**Survey of mean nearest-neighbour distance, work function and density of states near the Fermi level in films that contain carbon**

We ran LDA calculations in the unnamed plane-wave code for 16 films that contain carbon. The table gives the resulting mean nearest-neighbour distance, work function and density of states near the Fermi level for each of them.

| crystal | crystal structure | film | mean nearest-neighbour distance (Å) | work function (eV) | DOS within 0.2 eV of the Fermi level (states/eV per atom) |
|---|---|---|---|---|---|
| PaC2(001) | – | 9 Å, C at the surface | 1.66 | 4.706 | 0.79 |
| MoSiC2(11-20) | P6_3mc | 7.7 Å | 1.87 | 4.866 | 0.53 |
| TaGeC2(10-10) | P6_3mc | 5.6 Å | 1.96 | 5.194 | 0.25 |
| SiGe2C(11-20) | R3m | 5.3 Å | 1.99 | 5.025 | 0.39 |
| Nb2CN(10-10) | R-3m | 5.4 Å | 2.01 | 4.482 | 0.48 |
| TiTa3C3(11-20) | R3m | 4.6 Å | 2.04 | 4.187 | 0.70 |
| Ti6C5N(010) | C2/m | 9.0 Å | 2.05 | 4.327 | 0.47 |
| WMo2C3(11-20) | P-6m2 | 4.3 Å | 2.06 | 4.634 | 0.71 |
| TiWC2(11-20) | R-3m | 7.6 Å | 2.06 | 4.435 | 0.51 |
| TaNbC2(11-20) | P-6m2 | 11.0 Å | 2.07 | 4.249 | 0.33 |
| TiTaNbC3(11-20) | P3m1 | 9.3 Å | 2.11 | 4.174 | 0.37 |
| Si4Ge3C(010) | Cm | 5.5 Å | 2.13 | 5.130 | 0.31 |
| ZrHfC(100) | Pmn2_1 | 6.6 Å | 2.15 | 3.404 | 0.71 |
| Hf4CN2(100) | I4/mmm | 8.9 Å | 2.18 | 3.227 | 0.41 |
| YTaC2(11-20) | R-3m | 8.1 Å | 2.19 | 3.680 | 0.32 |
| Si2Pb3C(100) | I-4m2 | 6.2 Å | 2.40 | 4.242 | 0.42 |

There is a general tendency for a larger work function to come with a smaller mean nearest-neighbour distance, with some exceptions. Compare Si4Ge3C(010) with TiTa3C3(11-20): the work function is larger for Si4Ge3C(010) (5.130 eV against 4.187 eV), while the mean nearest-neighbour distance is larger (2.13 Å against 2.04 Å). Si2Pb3C(100) does not follow the tendency either. Its work function of 4.242 eV is larger than the 3.404 eV of ZrHfC(100), while its mean nearest-neighbour distance of 2.40 Å is larger than that of ZrHfC(100), which is 2.15 Å.